Maximum zone-centre phonon frequency without LO shift, density, formation energy and minimum optical phonon frequency across crystals of four elements

The table below lists 7 crystals of four elements with their maximum zone-centre phonon frequency without LO shift, density, formation energy and minimum optical phonon frequency, all calculated with MACE-MPA-0 in MACE 0.3.16.

| crystal | structure | max. phonon at Γ, no LO shift (cm⁻¹) | density (g/cm³) | formation energy (eV/atom) | min. optical phonon at Γ (cm⁻¹) |
|---|---|---|---|---|---|
| Ca2TaSbO6 | I4/m | 770.8 | 5.68 | −2.5916 | −183.1 |
| LaLuAl2O6 | P4/nbm | 800.1 | 7.27 | −3.4234 | −178.4 |
| ZrTaSiC | P4/mmm | 406.7 | 8.58 | −0.2419 | −120.9 |
| Ca2TiNbO6 | P4/mmm | 610.9 | 4.20 | −3.0244 | −114.8 |
| CdCu2GeO4 | P-3m1 | 628.0 | 5.77 | −0.9093 | 28.0 |
| TiTaNbRu3 | P4mm | 266.8 | 11.09 | −0.4432 | 61.8 |
| Fe3Ir3AsP2 | Pm | 375.9 | 12.24 | −0.2416 | 63.8 |

Crystals with a higher maximum zone-centre phonon frequency without LO shift mostly have a lower minimum optical phonon frequency, although this is a tendency rather than a strict rule. An exception appears with CdCu2GeO4 and ZrTaSiC. The minimum optical phonon frequency of CdCu2GeO4 is higher (28.0 cm⁻¹, against −120.9 cm⁻¹ for ZrTaSiC), even though CdCu2GeO4 has the higher maximum zone-centre phonon frequency without LO shift (628.0 cm⁻¹, against 406.7 cm⁻¹).

In the table of phonon frequencies, a negative entry stands for an imaginary frequency. Such a value tells us that the structure is not stable in this form.